# Volume per atom and band gap of crystals of space group Pm

For 9 crystals of space group Pm, the volume per atom and band gap were obtained from r2SCAN+rVV10 calculations carried out with VASP, and the results are collected in the following table. Mean atomic masses are fixed by the chemical formula and therefore require no calculation.

| crystal | volume per atom (Å³) | band gap (eV) | mean atomic mass (u) |
|---|---|---|---|
| Ge2SeS | 22.410 | 1.15 | 64.07 |
| NbWSe2S2 | 20.113 | 0.00 | 83.13 |
| Nb2Mo2Te3Se5 | 23.462 | 0.00 | 96.28 |
| Mo4Te4Se3S | 22.820 | 0.49 | 96.93 |
| ZrSn3Te2Se6 | 28.084 | 0.00 | 98.03 |
| Sn8Te3Se4S | 28.970 | 0.78 | 105.03 |
| Ga4Tl4Se7S | 27.090 | 0.46 | 105.08 |
| GePb3Se4 | 29.949 | 0.47 | 126.26 |
| Bi3SbTe4Se2 | 32.646 | 0.43 | 141.70 |

Mo4Te4Se3S and ZrSn3Te2Se6 have nearly the same mean atomic mass, 96.93 u and 98.03 u, yet their band gaps differ clearly, at 0.49 eV and 0.00 eV. Within this set, the band gap does not follow the mean atomic mass in any recognizable way. For the 5 crystals that contain sulfur, the band gap averages 0.58 eV. The other crystals have a mean value of 0.22 eV.